## Minimum direct gaps of crystals that contain vanadium from calculation

Using CP2K 2026.2, we computed the minimum direct gaps of 12 crystals that contain vanadium at the LDA level. The results are listed in the table. All calculations were performed on structures that had previously been relaxed with PBEsol. The mean atomic mass is included for reference and is fixed by the formula, independent of the calculations.

```json
[
  {"crystal": "V4Co4SiGe3", "structure": "P-43m", "mean atomic mass (u)": 57, "minimum direct gap (eV)": 0.9},
  {"crystal": "BiVO4", "structure": "I4_1/a", "mean atomic mass (u)": 54, "minimum direct gap (eV)": 2.1},
  {"crystal": "VInCd2O6", "structure": "C2/m", "mean atomic mass (u)": 49, "minimum direct gap (eV)": 1.1},
  {"crystal": "MgVBiO5", "structure": "P2_1/c", "mean atomic mass (u)": 46, "minimum direct gap (eV)": 3.0},
  {"crystal": "VAgSeO5", "structure": "Pbcm", "mean atomic mass (u)": 40, "minimum direct gap (eV)": 0.4},
  {"crystal": "Y2VGaO7", "structure": "Cm", "mean atomic mass (u)": 37, "minimum direct gap (eV)": 3.0},
  {"crystal": "VGaC2", "structure": "P6_3mc", "mean atomic mass (u)": 36, "minimum direct gap (eV)": 1.0},
  {"crystal": "VGaC2", "structure": "R3m", "mean atomic mass (u)": 36, "minimum direct gap (eV)": 1.4},
  {"crystal": "Na3V6N11", "structure": "P4bm", "mean atomic mass (u)": 26, "minimum direct gap (eV)": 1.2},
  {"crystal": "V2O5", "structure": "Pmmn", "mean atomic mass (u)": 26, "minimum direct gap (eV)": 1.9},
  {"crystal": "VAlC2", "structure": "P6_3mc", "mean atomic mass (u)": 25, "minimum direct gap (eV)": 0.8},
  {"crystal": "Na3VO4", "structure": "I-42m", "mean atomic mass (u)": 23, "minimum direct gap (eV)": 4.0}
]
```

The largest minimum direct gap in the table belongs to Na3VO4 (4.0 eV) and the smallest minimum direct gap to VAgSeO5 (0.4 eV). No systematic correlation between the minimum direct gap and the mean atomic mass is apparent in these data. Averaged over the 7 crystals that contain oxygen, the minimum direct gap is 2.2 eV, against 1.1 eV for the others.